## Substitution energy and distance to the site's neighbours for point defects in crystals that contain oxygen

The table below lists the substitution energy and distance to the site's neighbours of 11 point defects in crystals that contain oxygen, calculated with r2SCAN in VASP.

```
crystal    crystal structure                      defect  substitution energy (eV)  mean distance to neighbours (Å)
GaPbBO4                 Pnma  Ge-doped, cell of 28 atoms                     2.264                            1.917
SrTiO3      cubic perovskite  Mg-doped, cell of 35 atoms                     6.232                            2.030
Li3ClO                 Pm-3m   F-doped, cell of 40 atoms                     2.356                            2.040
SrO                rock salt  Bi-doped, cell of 32 atoms                     6.213                            2.486
NaHO                  P2_1/m  Sr-doped, cell of 48 atoms                    −0.665                            2.665
SiGe3O8                  R-3  Al-doped, cell of 24 atoms                    −2.394                            1.940
IrO2                P4_2/mnm  Na-doped, cell of 24 atoms                     0.175                            2.123
LiNbO2              P6_3/mmc   F-doped, cell of 32 atoms                     1.940                            2.212
Bi2TeO2               I4/mmm  Sb-doped, cell of 25 atoms                     1.583                            3.754
Zn4GeSnO8              F-43m  Bi-doped, cell of 28 atoms                     3.315                            2.322
ZnGeO3                   R3c  Al-doped, cell of 40 atoms                    −2.272                            1.901
```

Sorting the entries by substitution energy gives no recognizable pattern in the distance to the site's neighbours.

Each defect is neutral, and its energy is given for atoms exchanged with the pure elements.